# Crystals that contain gadolinium, calculated density, formation energy, volume per atom and band gap

For 13 crystals that contain gadolinium, the density, formation energy, volume per atom and band gap were calculated with HSE06 in the unnamed code. The values are given below.

```json
[
  {"crystal": "GdY3Sc4O12 (Pm)", "density (g/cm³)": 5.38, "formation energy (eV/atom)": -3.7069, "volume per atom (Å³)": 12.272, "band gap (eV)": 6.300},
  {"crystal": "GdYSc2O6 (Pmn2_1)", "density (g/cm³)": 5.81, "formation energy (eV/atom)": -3.6896, "volume per atom (Å³)": 12.347, "band gap (eV)": 6.238},
  {"crystal": "Gd3YSc4O12 (Pm)", "density (g/cm³)": 6.23, "formation energy (eV/atom)": -3.6723, "volume per atom (Å³)": 12.421, "band gap (eV)": 6.178},
  {"crystal": "GdScO3 (Pnma)", "density (g/cm³)": 6.65, "formation energy (eV/atom)": -3.6555, "volume per atom (Å³)": 12.495, "band gap (eV)": 6.127},
  {"crystal": "Gd2O3 (P-3m1)", "density (g/cm³)": 8.47, "formation energy (eV/atom)": -3.5063, "volume per atom (Å³)": 14.219, "band gap (eV)": 5.346},
  {"crystal": "Gd3GaO6 (Cm)", "density (g/cm³)": 6.82, "formation energy (eV/atom)": -2.9875, "volume per atom (Å³)": 15.511, "band gap (eV)": 4.176},
  {"crystal": "Gd2SbO2 (I4/mmm)", "density (g/cm³)": 7.65, "formation energy (eV/atom)": -2.7619, "volume per atom (Å³)": 20.317, "band gap (eV)": 0.000},
  {"crystal": "Gd2BiO2 (I4/mmm)", "density (g/cm³)": 8.82, "formation energy (eV/atom)": -2.7419, "volume per atom (Å³)": 20.915, "band gap (eV)": 0.000},
  {"crystal": "GdGaO3 (R3c)", "density (g/cm³)": 8.10, "formation energy (eV/atom)": -2.7319, "volume per atom (Å³)": 11.278, "band gap (eV)": 5.594},
  {"crystal": "GdGaO3 (C2/m)", "density (g/cm³)": 7.08, "formation energy (eV/atom)": -2.5945, "volume per atom (Å³)": 12.904, "band gap (eV)": 4.698},
  {"crystal": "GdGa3O6 (C2/m)", "density (g/cm³)": 6.12, "formation energy (eV/atom)": -2.2762, "volume per atom (Å³)": 12.548, "band gap (eV)": 4.390},
  {"crystal": "GdGa3O6 (R3)", "density (g/cm³)": 7.16, "formation energy (eV/atom)": -2.2698, "volume per atom (Å³)": 10.724, "band gap (eV)": 4.543},
  {"crystal": "Gd4BiSbC4 (P4/mmm)", "density (g/cm³)": 8.09, "formation energy (eV/atom)": 0.3789, "volume per atom (Å³)": 20.685, "band gap (eV)": 0.000}
]
```

As a rule, the band gap falls as the formation energy rises in this table. GdGa3O6 (R3) and Gd2SbO2 run against this. GdGa3O6 (R3) has the higher formation energy (-2.2698 eV/atom against -2.7619 eV/atom), but its band gap, 4.543 eV, is larger than the 0.000 eV of Gd2SbO2. Split by whether they contain scandium, the crystals give mean formation energies of -3.6811 eV/atom (4 crystals) and -2.3879 eV/atom (the rest).